## Crystals of the CsCl type: lattice parameters a

For 8 crystals of the CsCl type, I ran LDA calculations in the unnamed code and collected the lattice parameters a in the table below. The calculations do not produce the mean atomic mass. It is taken from the formula.

```
crystal  mean atomic mass (u)  a (Å)
BeNi                     33.9   2.55
OsSi                    109.2   2.92
TiNi                     53.3   2.94
TiZn                     56.6   3.06
TiPd                     77.1   3.10
TiPt                    121.5   3.12
ScIr                    118.6   3.16
SnSb                    120.2   3.71
```

The lattice parameter a ranges from 2.55 Å for BeNi up to 3.71 Å for SnSb. There is a tendency for the lattice parameter a to be larger where the mean atomic mass is higher. An exception to this is OsSi compared with TiZn. Its mean atomic mass is higher (109.2 u against 56.6 u), and still its lattice parameter a (2.92 Å) is smaller than that of TiZn (3.06 Å). Replacing one element by the next one down its group increases the lattice parameter a at each step: TiNi 2.94 Å, TiPd 3.10 Å, TiPt 3.12 Å.